**Crystals with the zinc-blende structure: longitudinal speed of sound and maximum zone-centre phonon frequency without LO shift**

For 9 crystals with the zinc-blende structure, longitudinal speed of sound and maximum zone-centre phonon frequency without LO shift were calculated with PBE in GPAW 26.7.0, and the table gives the results.

| crystal | longitudinal speed of sound (km/s) | max. phonon at Γ, no LO shift (cm⁻¹) |
|---|---|---|
| CdSe | 3.51 | 156 |
| CuTe | 3.25 | 177 |
| AlSb | 4.62 | 305 |
| MgS | 6.36 | 325 |
| AlAs | 5.79 | 347 |
| SiGe | 6.26 | 401 |
| AlP | 7.95 | 428 |
| TiC | 7.60 | 546 |
| AlN | 10.54 | 638 |

Where the longitudinal speed of sound is higher, the maximum zone-centre phonon frequency without LO shift is mostly higher too. CdSe and CuTe go against this tendency. The longitudinal speed of sound of CdSe is 3.51 km/s and that of CuTe is 3.25 km/s, but the maximum zone-centre phonon frequency without LO shift of CdSe, 156 cm⁻¹, is lower than that of CuTe, 177 cm⁻¹. The longitudinal speed of sound falls at every step of AlN 10.54 km/s, AlP 7.95 km/s, AlAs 5.79 km/s, AlSb 4.62 km/s, where a single element is replaced by the next one down its group. Of all entries, AlN has the highest longitudinal speed of sound (10.54 km/s) and CuTe the lowest (3.25 km/s).